## Log entry, films with (11-20) faces: work function, mean nearest-neighbour distance and surface energy

The table below lists the work function, mean nearest-neighbour distance and surface energy of 14 films with (11-20) faces, all calculated with PBEsol in Quantum ESPRESSO.

| crystal | crystal structure | film | work function (eV) | mean nearest-neighbour distance (Å) | surface energy (J/m²) |
|---|---|---|---|---|---|
| YSc(11-20) | WC type | 13.8 Å | 3.05 | 3.25 | 1.168 |
| Ti2CO(11-20) | R-3m | 6.0 Å | 3.50 | 2.02 | 2.936 |
| Zr2SeC(11-20) | R-3m | 5.2 Å | 3.76 | 2.38 | 2.022 |
| Nb4C3(11-20) | R-3m | 4.7 Å | 3.77 | 2.06 | 3.396 |
| TaCu(11-20) | R-3m | 9.7 Å | 3.85 | 2.60 | 2.158 |
| Ti2CN(11-20) | R-3m | 4.5 Å | 3.90 | 2.07 | 3.637 |
| Sn2SeS(11-20) | R-3m | 6.2 Å | 4.17 | 2.79 | 0.554 |
| MoC(11-20) | WC type | 7.2 Å | 4.31 | 2.10 | 3.753 |
| FeNi(11-20) | R-3m | 4.9 Å | 4.39 | 2.39 | 2.643 |
| InAgAu(11-20) | R3m | 6.2 Å | 4.39 | 2.72 | 0.663 |
| NiCu(11-20) | WC type | 8.6 Å | 4.66 | 2.40 | 2.380 |
| IrRu(11-20) | R-3m | 8.0 Å | 4.68 | 2.57 | 3.419 |
| Ni2Pd(11-20) | CdI2 type | 5.2 Å | 4.72 | 2.40 | 2.212 |
| CoNiIrSi6(11-20) | P3m1 | 3.9 Å | 4.79 | 2.29 | 1.633 |

Where the mean nearest-neighbour distance is larger, the surface energy is usually lower. For IrRu(11-20) and CoNiIrSi6(11-20) the rule breaks down. The mean nearest-neighbour distance is 2.57 Å for IrRu(11-20) and 2.29 Å for CoNiIrSi6(11-20), while the surface energy is 3.419 J/m² for IrRu(11-20) and 1.633 J/m² for CoNiIrSi6(11-20), so the surface energy of IrRu(11-20) is higher. No crystal in the table has a mean nearest-neighbour distance above that of YSc(11-20) (3.25 Å) or below that of Ti2CO(11-20) (2.02 Å).